We ran PBEsol calculations in the unnamed code for 10 crystals that contain titanium. The table gives the resulting formation energy and mean nearest-neighbour distance for each of them.

```
crystal              formation energy (eV/atom)  mean nearest-neighbour distance (Å)
Zr4TiO10 (Immm)                         -3.3369                               2.1415
TiAl2Ni (Pmc2_1)                        -0.3376                               2.6185
Hf3TiSe8 (P1)                           -1.1487                               2.6072
Hf4TiC2N3 (R3m)                         -1.5376                               2.2270
Zr2Hf2TiSe10 (R-3m)                     -1.0033                               2.6368
TiAu3Pt5 (Imm2)                         -0.3232                               2.7325
ZrTiSn2 (Pmn2_1)                        -0.3954                               2.7975
Zr3TiCo4Sb4 (P-43m)                     -0.7818                               2.5740
TiZnTe4 (P2/m)                          -0.3313                               2.7147
Ti5NbN6 (C2/m)                          -1.8038                               2.0951
```

Among these crystals, ZrTiSn2 has the largest mean nearest-neighbour distance, at 2.7975 Å, while Ti5NbN6 has the smallest mean nearest-neighbour distance, at 2.0951 Å. Sorting the table by formation energy shows that the mean nearest-neighbour distance mostly increases along with it, in the sense that a higher formation energy tends to go with a larger mean nearest-neighbour distance. Compare TiZnTe4 with ZrTiSn2: the formation energy is higher for TiZnTe4 (-0.3313 eV/atom against -0.3954 eV/atom), while the mean nearest-neighbour distance is smaller (2.7147 Å against 2.7975 Å).